## Computed ionisation energy, electron affinity and band gap across films with (010) faces

For this table we calculated the ionisation energy, electron affinity and band gap of 10 films with (010) faces, using r2SCAN as implemented in the unnamed plane-wave code. The geometries going into these calculations come from a prior relaxation with PBE.

| crystal | crystal structure | film | ionisation energy (eV) | electron affinity (eV) | band gap (eV) |
|---|---|---|---|---|---|
| Na3ScCl6(010) | P2_1/c | 7.2 Å | 7.372 | 3.268 | 4.1 |
| Mg2ZnCdO4(010) | Cm | 5.1 Å | 5.817 | 3.616 | 2.2 |
| BaAu2PbO4(010) | C2/m | 3.8 Å | 5.631 | 4.843 | 0.8 |
| GaIn3N4(010) | Cm | 8.7 Å | 5.554 | 4.821 | 0.7 |
| Mg3Zn4Cd2O9(010) | – | 15 Å, Cd at the surface | 5.455 | 4.159 | 1.3 |
| Al3InSb2P2(010) | Cm | 8.4 Å | 5.426 | 4.048 | 1.4 |
| K2Au2GeSe4(010) | Fddd | 10.5 Å | 5.331 | 3.594 | 1.7 |
| TiVO4(010) | Pmn2_1 | 3.7 Å | 5.148 | 4.737 | 0.4 |
| AlGaIn3Sb3N2(010) | Cm | 8.0 Å | 4.812 | 4.215 | 0.6 |
| Ge2Sn2C(010) | Cm | 3.9 Å | 4.686 | 3.990 | 0.7 |

Crystals with a higher ionisation energy tend to have a larger band gap as well, though not in every case. The trend does not hold for BaAu2PbO4(010) and K2Au2GeSe4(010). BaAu2PbO4(010) has a higher ionisation energy than K2Au2GeSe4(010) (5.631 eV and 5.331 eV). Its band gap of 0.8 eV is still smaller than the 1.7 eV of K2Au2GeSe4(010). A further case is GaIn3N4(010) compared with Al3InSb2P2(010). Here GaIn3N4(010) has the higher ionisation energy, 5.554 eV against 5.426 eV, and still its band gap (0.7 eV) is smaller than that of Al3InSb2P2(010) (1.4 eV). The highest ionisation energy in this set belongs to Na3ScCl6(010) (7.372 eV). The lowest belongs to Ge2Sn2C(010) (4.686 eV).